Crystals of space group P-3m1: elastic constant C33, maximum zone-centre phonon frequency without LO shift and elastic constant C11

For 12 crystals of space group P-3m1, the table gives the elastic constant C33, maximum zone-centre phonon frequency without LO shift and elastic constant C11 as PBEsol calculations in VASP yield them.

```
crystal    C33 (GPa)  max. phonon at Γ, no LO shift (cm⁻¹)  C11 (GPa)
Li2CuI3         50.8                                316.70       50.0
Li6I3N          55.1                                695.78       53.1
AlInCu2S4      268.2                                456.81       92.2
CaAg2S2        104.1                                259.42      113.9
SrAl2H2         46.3                               1338.05      126.7
Ta3Cu2         276.9                                218.93      205.4
CaMg2N2        175.1                                495.88      223.4
LaIn2N3        262.8                                522.54      247.0
LuScAl2O6      305.4                                803.82      304.1
AgPt           293.4                                186.31      323.6
Sc2GaN3        429.5                                646.95      421.3
TaMoC2         678.6                                665.91      542.9
```

At the top of the range in maximum zone-centre phonon frequency without LO shift stands SrAl2H2 with 1338.05 cm⁻¹. At the bottom stands AgPt with 186.31 cm⁻¹. The elastic constant C11 and the maximum zone-centre phonon frequency without LO shift show no clear relation in this table. The 3 crystals that contain aluminium have a mean maximum zone-centre phonon frequency without LO shift of 866.23 cm⁻¹, the others one of 445.38 cm⁻¹.